## How single layers compare in ionisation energy, electron affinity, band gap and effective electron mass

For 9 single layers, we calculated the ionisation energy, electron affinity, band gap and effective electron mass. The calculations used r2SCAN+rVV10 and were carried out in VASP 6.6.1. The crystal structures were relaxed beforehand with r2SCAN+D3(BJ).

```
crystal   ionisation energy (eV)  electron affinity (eV)  band gap (eV)  electron mass (mₑ)
PbF4                        11.1                    7.76            3.3               0.971
SbPO4                        7.0                    1.99            5.0               2.147
Ge3Sb2O9                     6.7                    1.97            4.7               5.750
InS                          6.6                    4.35            2.3               0.253
MgZnI4                       6.6                    4.05            2.5               0.391
Ga2SeS                       6.2                    3.54            2.7               0.196
W2SeS3                       5.7                    3.85            1.9               0.305
AgBiCl2O                     5.0                    3.63            1.3               0.468
LuBiS2O                      4.9                    3.94            1.0               0.127
```

- Look down the table, and a pattern appears. A higher ionisation energy generally goes with a larger effective electron mass.
- The tendency does not hold for InS and AgBiCl2O. Of the two, InS has the higher ionisation energy, at 6.6 eV compared with 5.0 eV. But its effective electron mass of 0.253 mₑ is smaller than the 0.468 mₑ of AgBiCl2O.
- Split the table in two. The 4 crystals that contain sulfur average 0.220 mₑ in effective electron mass, and the remaining ones average 1.945 mₑ.
- The effective electron mass is largest for Ge3Sb2O9 (5.750 mₑ) and smallest for LuBiS2O (0.127 mₑ).